### Results for crystals of three elements: effective hole mass, effective electron mass and band gap

The table below lists the effective hole mass, effective electron mass and band gap of 7 crystals of three elements, calculated with LDA in GPAW. The crystal structures were relaxed beforehand with PBE. The mean atomic mass in the table is not a calculated result but follows directly from the chemical formula.

```
crystal,hole mass (mₑ),electron mass (mₑ),band gap (eV),mean atomic mass (u)
ScInN2 (R-3m),0.411,0.701,1.765,46.9
Zr3GeO8 (P2/m),1.964,0.546,1.948,39.5
LiCuO (Cmme),0.851,0.534,1.150,28.8
RbLi3O2 (P-3m1),5.854,0.508,1.768,23.0
NaSbO2 (C2/c),1.052,0.480,1.430,44.2
MgZn5O6 (P31m),0.564,0.181,1.058,37.3
Zn2TeS (P-4m2),0.194,0.091,0.690,72.6
```

The band gap and the effective electron mass broadly move together: crystals with a larger band gap mostly show a larger effective electron mass. For Zr3GeO8 and ScInN2 the pattern is reversed: Zr3GeO8 has the larger band gap (1.948 eV vs 1.765 eV) but the smaller effective electron mass (0.546 mₑ vs 0.701 mₑ). The largest effective electron mass in the table belongs to ScInN2, at 0.701 mₑ, and the smallest to Zn2TeS, at 0.091 mₑ.

As is usual for LDA, the band gaps here are likely to be smaller than those measured.